# Table of band gaps for crystals that contain selenium

In this experiment 15 crystals that contain selenium were calculated with mBJ in VASP 6.6.1, and their band gaps are set out below. Geometries were taken from a prior relaxation with PBE. The mean atomic mass is fixed by the composition and is not an outcome of the calculations.

| crystal | structure | mean atomic mass (u) | band gap (eV) |
|---|---|---|---|
| Na2Sb2SeO3 | Imm2 | 52 | 1.59 |
| Li2Al2TeSe3 | C2 | 54 | 3.62 |
| Zn5Se2S3 | R3m | 58 | 2.92 |
| ZnCd2SeS2 | P3m1 | 72 | 2.09 |
| LaCuSeO | P4/nmm | 74 | 1.82 |
| Cs2Ni3Se4 | Fmmm | 84 | 1.21 |
| Sn2Se3S | R-3m | 84 | 0.98 |
| Zn5Te3Se2 | I-4m2 | 87 | 2.17 |
| Cd5HgSe3S3 | Pm | 91 | 1.65 |
| GaAuGeSe4 | I-4 | 94 | 1.22 |
| Sn3TeSeS | C2 | 99 | 0.18 |
| K2Pt4Se3S3 | Cm | 99 | 1.52 |
| Sn8Te3Se3S2 | Pmm2 | 102 | 0.23 |
| ZnCdHgSe3 | P3m1 | 103 | 1.05 |
| Cd4Hg2Se5S | P3m1 | 106 | 0.92 |

The band gap ranges from 0.18 eV for Sn3TeSeS to 3.62 eV for Li2Al2TeSe3. Sorting the table by mean atomic mass shows the band gap decreasing for the most part. Zn5Te3Se2 and Na2Sb2SeO3 do not fit the pattern. With 87 u, Zn5Te3Se2 has a higher mean atomic mass than Na2Sb2SeO3 with 52 u, yet the band gap of Zn5Te3Se2 (2.17 eV) is larger than that of Na2Sb2SeO3 (1.59 eV).